We calculated the formation energy, lattice parameter a and maximum atomic spin moment of 8 crystals of space group P-6m2 that contain selenium. The calculations used PBE+D3(BJ) and were run in the unnamed code. The calculations do not give the mean atomic mass. It is derived from the formula of each crystal.

| crystal | formation energy (eV/atom) | a (Å) | mean atomic mass (u) | max. spin moment of an atom (μB) |
|---|---|---|---|---|
| LaVSe4 | -0.74 | 3.9176 | 84.29 | 1.884 |
| ScVTe2Se2 | -0.69 | 3.6945 | 84.84 | 1.037 |
| VBiSe4 | -0.23 | 3.5090 | 95.97 | 0.965 |
| YVSe4 | -0.79 | 3.5154 | 75.96 | 0.965 |
| VSbSe4 | -0.26 | 3.4619 | 81.43 | 0.900 |
| VAsSe4 | -0.25 | 3.3531 | 73.62 | 0.872 |
| VSeS | -0.84 | 3.2108 | 53.99 | 0.690 |
| NbVW2Se4S4 | -0.82 | 3.2550 | 79.64 | 0.637 |

Crystals with a larger maximum atomic spin moment mostly have a larger lattice parameter a as well. VSeS and NbVW2Se4S4 go against this. VSeS has a larger maximum atomic spin moment (0.690 μB against 0.637 μB), yet its lattice parameter a is smaller (3.2108 Å against 3.2550 Å). Only one element differs along VAsSe4 3.3531 Å, VSbSe4 3.4619 Å, VBiSe4 3.5090 Å, each time one row further down the group. Each step raises the lattice parameter a. At the top of the range in lattice parameter a is LaVSe4, with 3.9176 Å. At the bottom is VSeS, with 3.2108 Å.